## Data set: crystals that contain nitrogen and their band gaps

Below are 8 crystals that contain nitrogen. Their band gaps were computed at the HSEsol+SOC level with the unnamed code. All crystal structures had been optimized with PBEsol before the calculations. One column is not a calculated result. The mean atomic mass follows from the formula of each crystal.

```
crystal	structure	mean atomic mass (u)	band gap (eV)
Ta3VN2	P3m1	103.63	0.0
GaAlN2	P3m1	31.18	4.1
Ta3NbN2	P3m1	110.63	0.0
ScBN2	R-3m	20.95	1.1
ScGaN2	R-3m	35.67	2.6
TiTa3N2	P3m1	103.12	0.0
ScAlN2	R-3m	24.99	1.8
Ta3MoN2	P3m1	111.14	0.0
```

Next we compare the mean atomic mass with the band gap. Crystals with a higher mean atomic mass mostly have a smaller band gap. An exception to the trend: GaAlN2 has a higher mean atomic mass than ScBN2 (31.18 u against 20.95 u), but a larger band gap (4.1 eV against 1.1 eV). Consider only the 4 crystals that contain tantalum. Their mean band gap comes to 0.0 eV. The remaining crystals give a mean of 2.4 eV. Look at ScBN2 1.1 eV, ScAlN2 1.8 eV, ScGaN2 2.6 eV. The crystals differ only in one element, which descends its group. The band gap increases throughout.